Table of density of states near the Fermi level and volume per atom, calculated with r2SCAN in the unnamed code, covering 16 crystals that contain molybdenum. The column of mean atomic mass was worked out from the formulae, not calculated.

| crystal | structure | DOS within 0.2 eV of the Fermi level (states/eV per atom) | volume per atom (Å³) | mean atomic mass (u) |
|---|---|---|---|---|
| TaMo3 | Fm-3m | 0.47 | 16.11 | 117.2 |
| W7Mo | C2/m | 0.43 | 15.87 | 172.9 |
| PtRhMo6 | Pm-3 | 1.18 | 15.35 | 109.2 |
| AgIrRuMo | P3m1 | 0.72 | 15.06 | 124.3 |
| Nb2Cr3Mo | R-3m | 1.06 | 14.62 | 73.0 |
| Li5MoAs2N | P4/mmm | 0.35 | 13.51 | 32.7 |
| Mo2GeC | P-6m2 | 0.37 | 12.92 | 69.1 |
| HfMoSi2C4 | P3m1 | 0.28 | 12.34 | 47.3 |
| MoC | P6_3mc | 0.38 | 11.95 | 54.0 |
| MoSnO4 | Cmmm | 0.26 | 11.83 | 46.4 |
| VMoN | I4_1md | 0.44 | 11.11 | 53.6 |
| Nb2MoCN2 | P-6m2 | 0.29 | 10.79 | 53.6 |
| NbMoN2 | Imm2 | 0.36 | 10.45 | 54.2 |
| WMo3N4 | C2/m | 0.41 | 10.01 | 66.0 |
| TiMoCN | P4mm | 0.54 | 10.01 | 42.5 |
| MoB4 | Immm | 0.08 | 8.49 | 27.8 |

Most crystals with a higher mean atomic mass have a higher density of states near the Fermi level too, but the trend is not strict. The trend fails for Mo2GeC and TiMoCN. Although the mean atomic mass of Mo2GeC is higher (69.1 u, against 42.5 u), its density of states near the Fermi level is lower, at 0.37 states/eV per atom against 0.54 states/eV per atom. Of all entries, PtRhMo6 shows the highest density of states near the Fermi level (1.18 states/eV per atom) and MoB4 the lowest (0.08 states/eV per atom).